# Calculation of density, effective hole mass and formation energy for crystals that contain oxygen

The table lists the density, effective hole mass and formation energy of 11 crystals that contain oxygen, as calculated at the mBEEF level with VASP. The mean atomic mass is not a result of the calculations but follows directly from the chemical formula.

<table>
<tr><th>crystal</th><th>mean atomic mass (u)</th><th>density (g/cm³)</th><th>hole mass (mₑ)</th><th>formation energy (eV/atom)</th></tr>
<tr><td>Ba2ZrPdO6 (Fm-3m)</td><td>57</td><td>6.84</td><td>2.89</td><td>−2.674</td></tr>
<tr><td>ZnSiO3 (R3c)</td><td>28</td><td>5.58</td><td>1.99</td><td>−2.212</td></tr>
<tr><td>CaTiO3 (I4/mcm)</td><td>27</td><td>3.99</td><td>1.88</td><td>−3.430</td></tr>
<tr><td>Li4SnO4 (Cmcm)</td><td>23</td><td>3.74</td><td>1.74</td><td>−2.102</td></tr>
<tr><td>RuWO4 (I4_1md)</td><td>58</td><td>8.84</td><td>0.95</td><td>−1.750</td></tr>
<tr><td>BaSr2O3 (Cmcm)</td><td>60</td><td>5.42</td><td>0.95</td><td>−2.842</td></tr>
<tr><td>BaSr5O6 (P-62m)</td><td>56</td><td>5.21</td><td>0.94</td><td>−2.862</td></tr>
<tr><td>LaLu2YO6 (P4/mmm)</td><td>67</td><td>7.54</td><td>0.77</td><td>−3.217</td></tr>
<tr><td>LaYSc2O6 (P4/mmm)</td><td>41</td><td>5.23</td><td>0.75</td><td>−3.484</td></tr>
<tr><td>GdGaO3 (cubic perovskite)</td><td>55</td><td>8.20</td><td>0.73</td><td>−2.695</td></tr>
<tr><td>Al2CO (P-4m2)</td><td>20</td><td>3.09</td><td>0.71</td><td>−1.467</td></tr>
</table>

No clear relation between the effective hole mass and the density is apparent in this table. A pair with closely matching effective hole masses is formed by RuWO4 (0.95 mₑ) and BaSr5O6 (0.94 mₑ). Their densities are nevertheless clearly apart, at 8.84 g/cm³ and 5.21 g/cm³. Of all entries, Ba2ZrPdO6 has the largest effective hole mass and Al2CO the smallest, with 2.89 mₑ and 0.71 mₑ respectively.